Table: mean nearest-neighbour distance and surface energy of films with (10-10) faces

Here you find 12 films with (10-10) faces, each with its mean nearest-neighbour distance and surface energy. These numbers come from MEAM calculations run in LAMMPS.

| crystal | crystal structure | film | mean nearest-neighbour distance (Å) | surface energy (J/m²) |
|---|---|---|---|---|
| Y(10-10) | hcp | 9.3 Å | 3.58 | 1.585 |
| Al(10-10) | P6_3/mmc | 9.9 Å | 2.81 | 0.647 |
| Ti(10-10) | P6/mmm | 10.6 Å | 2.72 | 2.772 |
| Ir(10-10) | hcp | 7.1 Å | 2.71 | 2.863 |
| Pt(10-10) | hcp | 12.0 Å | 2.67 | 1.657 |
| FePd(10-10) | R-3m | 6.3 Å | 2.57 | 1.954 |
| CoPd(10-10) | P-3m1 | 9.1 Å | 2.51 | 1.766 |
| Co2Pd(10-10) | CdI2 type | 9.1 Å | 2.49 | 2.006 |
| NiCu(10-10) | R-3m | 5.7 Å | 2.47 | 1.590 |
| Co(10-10) | hcp | 8.6 Å | 2.46 | 2.123 |
| Ni(10-10) | hcp | 8.5 Å | 2.45 | 1.670 |
| AlN(10-10) | wurtzite | 13.5 Å | 1.88 | 1.613 |

In this table, the surface energy and the mean nearest-neighbour distance show no clear relation. Looking at the surface energy column, the values range from 0.647 J/m² for Al(10-10) up to 2.863 J/m² for Ir(10-10).